## The substitution energy and change in volume per atom of antimony-doped crystals from calculation

The table lists the substitution energy and change in volume per atom of 7 antimony-doped crystals. All values were calculated with PET-MAD-S 1.6 in UPET 0.3.1.

| crystal | crystal structure | defect | substitution energy (eV) | change in volume (%) |
|---|---|---|---|---|
| Mg5ZnO6 | Cmmm | Sb-doped, cell of 24 atoms | 8.27 | 7.8 |
| Pt2MoSi3 | Pmc2_1 | Sb-doped, cell of 24 atoms | 1.54 | 2.8 |
| Al | fcc | Sb-doped, cell of 36 atoms | 1.17 | 2.3 |
| Ga7Te10 | R32 | Sb-doped, cell of 34 atoms | 1.03 | -0.4 |
| Ge3C | R3m | Sb-doped, cell of 28 atoms | 0.82 | 2.4 |
| GaAlAs2 | R3m | Sb-doped, cell of 28 atoms | 0.66 | 1.7 |
| AuPdSn8 | C222 | Sb-doped, cell of 30 atoms | 0.13 | 0.1 |

Sb-doped Mg5ZnO6 has the highest substitution energy of the table, 8.27 eV. Sb-doped AuPdSn8 has the lowest, 0.13 eV. The substitution energy and the change in volume per atom tend to rise together. This holds for most, though not necessarily all, entries. An exception appears with Sb-doped Ga7Te10 and Sb-doped GaAlAs2. With 1.03 eV, Sb-doped Ga7Te10 has the higher substitution energy, while Sb-doped GaAlAs2 has 0.66 eV. The change in volume per atom of Sb-doped Ga7Te10, -0.4 %, is smaller than the 1.7 % of Sb-doped GaAlAs2. Defect charge: neutral. Reference for exchanged atoms: the pure elements.